# Computed ionisation energy and mean nearest-neighbour distance of selected films with (110) faces that contain oxygen

Listed here are 11 films with (110) faces that contain oxygen together with their ionisation energy and mean nearest-neighbour distance, each obtained from an r2SCAN calculation in the unnamed plane-wave code.

| crystal | crystal structure | film | ionisation energy (eV) | mean nearest-neighbour distance (Å) |
|---|---|---|---|---|
| NiWO4(110) | P2/c | 10.6 Å | 7.782 | 1.864 |
| ZrTiO4(110) | C2/m | 11.0 Å | 7.332 | 1.881 |
| ThSiO4(110) | I4_1/amd | 5.0 Å | 7.072 | 1.753 |
| NbBiO4(110) | Cmc2_1 | 11.3 Å | 6.710 | 1.976 |
| Co2As2O7(110) | C2/m | 5.0 Å | 6.375 | 1.745 |
| Ag2O3(110) | Fdd2 | 12.1 Å | 6.364 | 1.984 |
| Mn2As2O7(110) | C2/m | 10.4 Å | 5.731 | 1.760 |
| Ba2FeBiO6(110) | Fm-3m | 5.8 Å | 5.491 | 1.997 |
| Ba2YNbO6(110) | Fm-3m | 12.0 Å | 5.413 | 2.156 |
| ZnCdO2(110) | P4/mmm | 6.8 Å | 4.710 | 2.160 |
| CaZn2CdO4(110) | – | 9 Å, Ca at the surface | 3.989 | 2.152 |

- Taken as a whole, the table shows a tendency for the mean nearest-neighbour distance to be smaller in crystals whose ionisation energy is higher.
- Not every pair follows the pattern. For NiWO4(110) and Co2As2O7(110), the ionisation energies are 7.782 eV and 6.375 eV, so NiWO4(110) has the higher ionisation energy, yet the mean nearest-neighbour distances are 1.864 Å and 1.745 Å, and the mean nearest-neighbour distance of NiWO4(110) is the larger one.
- Likewise, NbBiO4(110) has a higher ionisation energy than Mn2As2O7(110) (6.710 eV and 5.731 eV), and yet the mean nearest-neighbour distance of NbBiO4(110), 1.976 Å, is larger than that of Mn2As2O7(110), 1.760 Å.